Summary: surface energy, minimum direct gap and ionisation energy of films with (010) faces that contain oxygen

The table lists the surface energy, minimum direct gap and ionisation energy of 7 films with (010) faces that contain oxygen, which I calculated with PBEsol in Quantum ESPRESSO.

```
crystal       crystal structure    film  surface energy (J/m²)  minimum direct gap (eV)  ionisation energy (eV)
BaSeO3(010)              P2_1/m   5.6 Å                  0.459                    4.464                   6.262
SiO2(010)                    Cc   4.4 Å                  0.550                    5.456                   8.295
LaCO(010)                  C2/m   4.0 Å                  0.787                    3.584                   4.941
Mg2SnO4(010)               Pbam   4.9 Å                  1.099                    3.231                   6.237
ZrHfO4(010)                Pmmn   7.1 Å                  1.147                    3.576                   5.842
LiYO2(010)               P2_1/c   9.1 Å                  1.393                    3.000                   4.598
ZrTiO4(010)                P2/c  11.0 Å                  1.586                    2.776                   5.816
```

In general, where the minimum direct gap is larger, the surface energy tends to be lower. Compared with BaSeO3(010), SiO2(010) has a larger minimum direct gap (5.456 eV against 4.464 eV) and still a surface energy that is higher (0.550 J/m² against 0.459 J/m²). The minimum direct gap ranges from 2.776 eV for ZrTiO4(010) to 5.456 eV for SiO2(010).